**Lead-doped crystals: distance to the site's neighbours, maximum gap near the Fermi level and change in volume per atom**

For 8 lead-doped crystals I calculated the distance to the site's neighbours, maximum gap near the Fermi level and change in volume per atom with PBEsol, running the calculations in the unnamed plane-wave code. The table lists the results.

```
crystal,crystal structure,defect,mean distance to neighbours (Å),max. gap near the Fermi level (eV),change in volume (%)
GeSn4Te5,I4,"Pb-doped, cell of 40 atoms",3.16,0.30,1.108
LaBi2IO4,P4/mmm,"Pb-doped, cell of 32 atoms",2.36,1.16,0.176
NbBiO4,Pnna,"Pb-doped, cell of 48 atoms",2.29,2.70,0.011
ScAlN2,Cm,"Pb-doped, cell of 36 atoms",2.26,0.93,3.158
AlAgO2,R-3m,"Pb-doped, cell of 28 atoms",2.23,0.71,7.002
LiTaO3,R3c,"Pb-doped, cell of 40 atoms",2.14,2.65,1.749
ScVO4,I4_1/a,"Pb-doped, cell of 24 atoms",2.06,2.20,4.744
CaTiGeO5,C2/c,"Pb-doped, cell of 32 atoms",2.04,1.94,3.449
```

I find the largest change in volume per atom for Pb-doped AlAgO2 (7.002 %) and the smallest change in volume per atom for Pb-doped NbBiO4 (0.011 %). On the whole, a larger distance to the site's neighbours goes with a smaller change in volume per atom in this table. Against this tendency, the change in volume per atom of Pb-doped GeSn4Te5 (1.108 %) is larger than that of Pb-doped NbBiO4 (0.011 %), although Pb-doped GeSn4Te5 has a larger distance to the site's neighbours (3.16 Å against 2.29 Å).